Crystals of space group R3 compared by maximum atomic spin moment and formation energy

Computed with PBEsol (CP2K): maximum atomic spin moment and formation energy for 16 crystals of space group R3. Only the mean atomic mass is not a calculated value. It follows from the formula.

```
crystal,mean atomic mass (u),max. spin moment of an atom (μB),formation energy (eV/atom)
NbCr2AlTe6,98.95,3.218,-0.2228
Cr2InCuSe6,75.62,3.009,-0.3560
Cr2GaCuSe6,71.11,2.973,-0.3699
Cr2AlCuSe6,66.83,3.084,-0.4578
Co3RuSi3Ge,54.34,0.311,-0.4799
Co3RuSi4,48.78,0.266,-0.5972
NbCr2AlSe6,69.77,3.115,-0.6033
MnCdAu2Cl6,77.40,4.778,-0.6642
ScCr2CuSe6,68.63,2.997,-0.6934
MnCdAg2Cl6,59.58,4.768,-0.8591
NbCr2AlS6,41.62,2.944,-0.9282
MnIn2CdCl6,60.97,4.755,-0.9943
InNi2SbO6,45.00,1.556,-1.0633
LaInNi2O6,46.71,0.522,-1.6488
TiAl3O6,22.48,1.026,-2.9524
ScTiAl2O6,24.28,1.044,-3.1184
```

Where the maximum atomic spin moment is larger, the mean atomic mass is mostly higher as well. An exception: MnCdAg2Cl6 has a larger maximum atomic spin moment than Cr2InCuSe6 (4.768 μB, 3.009 μB), and still its mean atomic mass is lower (59.58 u, 75.62 u). At 4.778 μB, the maximum atomic spin moment of MnCdAu2Cl6 is the largest here. The maximum atomic spin moment of Co3RuSi4, 0.266 μB, is the smallest.